The table lists the surface energy and work function of 12 films with (0001) faces. All values were calculated with LDA in CP2K.

```
crystal	crystal structure	film	surface energy (J/m²)	work function (eV)
Cu3Sn(0001)	P6_3/mmc	6.3 Å	1.2	4.95
Y(0001)	hcp	8.4 Å	1.2	3.62
Al(0001)	P6_3/mmc	16.5 Å	1.0	4.19
Ag(0001)	P6_3/mmc	16.4 Å	1.2	4.91
Te(0001)	P3_121	7.9 Å	0.8	5.24
Ni3Sn(0001)	P6_3/mmc	8.4 Å	1.8	4.96
Sc(0001)	hcp	5.1 Å	1.4	3.55
In(0001)	P6_3/mmc	8.1 Å	0.4	4.19
VSi2(0001)	P6_222	10.5 Å	2.6	4.58
Cu2Sn3(0001)	P6_3/mmc	6.3 Å	0.9	4.31
Sb(0001)	R-3m	14.7 Å	0.3	4.43
Zr(0001)	hcp	10.2 Å	1.9	4.64
```

The largest value of the work function is 5.24 eV, for Te(0001). The smallest is 3.55 eV, for Sc(0001). The surface energy varies without a clear pattern as the work function changes.